Calculated with SevenNet-0 in SevenNet, the density and volume per atom of 17 crystals of space group Fm-3m are collected in the table below. The mean atomic mass is not a calculated result but follows from the formula.

| crystal | density (g/cm³) | volume per atom (Å³) | mean atomic mass (u) |
|---|---|---|---|
| Ca6Ge2SO | 2.90 | 24.848 | 43.4 |
| Li3In | 3.06 | 18.391 | 33.9 |
| Li2NbVO6 | 3.65 | 11.551 | 25.4 |
| Na3TlF6 | 3.85 | 16.697 | 38.7 |
| Cs2ZrI6 | 4.32 | 47.782 | 124.3 |
| Na2NbSbO6 | 4.67 | 12.677 | 35.7 |
| La2TiFeS6 | 4.96 | 19.207 | 57.4 |
| Y2TiAlO6 | 5.26 | 11.010 | 34.9 |
| HfTiGe2O6 | 6.14 | 12.640 | 46.8 |
| Sr2CrPbO6 | 6.46 | 13.629 | 53.0 |
| Ba2ScTaO6 | 6.89 | 14.387 | 59.7 |
| Fe3Sn | 8.65 | 13.738 | 71.6 |
| Fe3Mo | 8.89 | 12.305 | 65.9 |
| FeMo3 | 9.50 | 15.018 | 85.9 |
| V3W | 9.88 | 14.139 | 84.2 |
| MnNi6Pt | 10.73 | 11.645 | 75.3 |
| WMo3 | 12.22 | 16.023 | 117.9 |

In general, a higher mean atomic mass goes with a higher density in this table. With a mean atomic mass of 124.3 u, Cs2ZrI6 exceeds Ba2ScTaO6 (59.7 u) in this respect, yet the density of Cs2ZrI6, 4.32 g/cm³, is lower than that of Ba2ScTaO6, 6.89 g/cm³. For Cs2ZrI6, the volume per atom is 47.782 Å³, while for Ba2ScTaO6 it is 14.387 Å³. That difference makes Cs2ZrI6 the less dense of the two despite its heavier atoms. Averaged over the 3 crystals that contain molybdenum, the density comes to 10.20 g/cm³. For the others the mean is 5.82 g/cm³.

Whether every one of these crystals can actually be made is not something these calculations can show. Some of them exist only on paper.